# Table of density, degree of spin polarisation near the Fermi level and net spin moment per atom for crystals that contain germanium

What follows is a table of density, degree of spin polarisation near the Fermi level and net spin moment per atom for 6 crystals that contain germanium, computed with VASP at the PBE level. Volumes calculated with PBE tend to be slightly larger than measured, which makes the resulting densities slightly too low.

```
crystal     structure  density (g/cm³)  degree of spin polarisation (%)  net moment per atom (μB)
ZnFe6Ge          P2/m             8.00                            13.30                      1.73
Fe3Ge           Fm-3m             8.53                            19.76                      1.36
Mn6GaGe        P4/mmm             8.03                            29.02                      1.36
CeCuAgGe2       I-4m2             7.86                            76.55                      0.16
Co3RuSi3Ge         R3             7.56                            53.45                      0.12
TiGe3           Pm-3n             6.36                            13.87                      0.09
```

Looking at the net spin moment per atom and the density side by side, the two tend to increase together: a larger net spin moment per atom mostly comes with a higher density. Set against Fe3Ge, ZnFe6Ge breaks the pattern: with 1.73 μB its net spin moment per atom is larger than the 1.36 μB of Fe3Ge, but with 8.00 g/cm³ its density is lower than the 8.53 g/cm³ of Fe3Ge. Among the crystals listed, the highest density belongs to Fe3Ge (8.53 g/cm³) and the lowest density to TiGe3 (6.36 g/cm³).